## Calculated volume per atom, Fermi velocity and density of crystals of space group R-3m

The following table holds the volume per atom, Fermi velocity and density of 13 crystals of space group R-3m. The values come from calculations in GPAW 26.7.0 with PBE. The mean atomic mass is taken from the formula, not calculated.

\begin{tabular}{lrrrr}
\hline
crystal & volume per atom (Å³) & mean Fermi velocity (×10⁵ m/s) & mean atomic mass (u) & density (g/cm³) \\
\hline
TlPb & 31.215 & 11.03 & 205.8 & 10.95 \\
InTl & 28.892 & 11.45 & 159.6 & 9.17 \\
CuW & 14.452 & 5.65 & 123.7 & 14.21 \\
WMo3 & 15.858 & 7.34 & 117.9 & 12.35 \\
GaInSb2 & 26.474 & 8.76 & 107.0 & 6.71 \\
Hf2SiC & 15.715 & 5.80 & 99.3 & 10.49 \\
CdSnAs2 & 23.388 & 7.42 & 95.2 & 6.76 \\
CuSn & 19.225 & 11.94 & 91.1 & 7.87 \\
TiPd & 15.915 & 3.04 & 77.1 & 8.05 \\
Ru2N & 11.160 & 4.25 & 72.0 & 10.72 \\
Al2PBr & 20.806 & 6.39 & 41.2 & 3.29 \\
Ti2PN & 12.413 & 2.83 & 35.2 & 4.71 \\
LiVO2 & 8.641 & 2.70 & 22.5 & 4.32 \\
\hline
\end{tabular}

Of all entries, CuSn has the highest Fermi velocity (11.94 ×10⁵ m/s) and LiVO2 the lowest Fermi velocity (2.70 ×10⁵ m/s). In most cases, a higher Fermi velocity goes with a larger volume per atom. The tendency does not hold for CuSn compared with GaInSb2. Although the Fermi velocity of CuSn is higher, at 11.94 ×10⁵ m/s against 8.76 ×10⁵ m/s, its volume per atom of 19.225 Å³ is smaller than the 26.474 Å³ of GaInSb2.